### Crystals of space group C2/m: volume per atom and net spin moment per atom

A table of 13 crystals of space group C2/m is given below, with the volume per atom and net spin moment per atom of each. These quantities were computed with PBEsol, and VASP was used for the calculations.

```
crystal,volume per atom (Å³),net moment per atom (μB)
Cr3Se4,18.61,1.4
Al2NiS4,15.93,0.0
Fe2SeS,13.83,0.0
Fe5Pt2,12.65,2.0
Ni3Pt2,12.39,0.5
In3WMo2O12,12.04,0.1
Ni8Pd3Pt,11.96,0.5
Mn2Cu3,11.93,1.3
Ti2TaNbO8,11.06,0.1
Ni7Pt,11.05,0.6
Ni2Cu3,10.89,0.0
CrPdO2,10.79,0.0
Co3Ni2,10.36,1.2
```

If the net spin moment per atom and the volume per atom of the crystals are compared, no clear pattern is found. If only the 3 crystals that contain oxygen are considered, a mean net spin moment per atom of 0.1 μB is obtained, compared with 0.8 μB for the remaining crystals.